Listed here are 8 tantalum vacancies together with their maximum shift of a host atom, defect formation energy, density of states near the Fermi level and outward shift of the neighbours, each obtained from a PBEsol calculation in Quantum ESPRESSO.

```
crystal,crystal structure,defect,max. shift of a host atom (Å),defect formation energy (eV),DOS within 0.4 eV of the Fermi level (states/eV per atom),mean outward shift of neighbours (Å)
HfTaC2,R-3m,"Ta vacancy, cell of 27 atoms",0.102,6.67,0.2,0.094
TaMoN2,P-3m1,"Ta vacancy, cell of 35 atoms",0.111,1.76,0.3,0.021
TaCoW2,F-43m,"Ta vacancy, cell of 31 atoms",0.094,2.89,0.9,-0.038
TaNbC2,P-6m2,"Ta vacancy, cell of 31 atoms",0.114,4.95,0.4,0.059
TaAlSiC,R3m,"Ta vacancy, cell of 27 atoms",0.459,3.71,0.3,0.035
TaC,I4/mmm,"Ta vacancy, −1.6% biaxial strain in the (001) plane, cell of 31 atoms",0.061,3.03,0.3,0.003
ZrTa4C5,I4/m,"Ta vacancy, cell of 29 atoms",0.114,5.06,0.3,0.068
Ta2NbIr,Heusler,"Ta vacancy, cell of 31 atoms",0.077,3.44,0.6,-0.019
```

- The outward shift of the neighbours ranges from -0.038 Å for the Ta vacancy in TaCoW2 to 0.094 Å for the Ta vacancy in HfTaC2.
- As a rule, though with some exceptions, the crystals with the larger outward shifts of the neighbours also have the higher defect formation energies.
- For the Ta vacancy in TaMoN2 (outward shift of the neighbours 0.021 Å, defect formation energy 1.76 eV) and the Ta vacancy in Ta2NbIr (outward shift of the neighbours -0.019 Å, defect formation energy 3.44 eV), the tendency fails: the larger outward shift of the neighbours belongs to the Ta vacancy in TaMoN2, yet its defect formation energy is lower.
- For the 5 crystals in the table that contain carbon, the mean outward shift of the neighbours comes to 0.052 Å. The remaining crystals have a mean of -0.012 Å.

The defects are neutral, and their energies are given for atoms exchanged with the pure elements.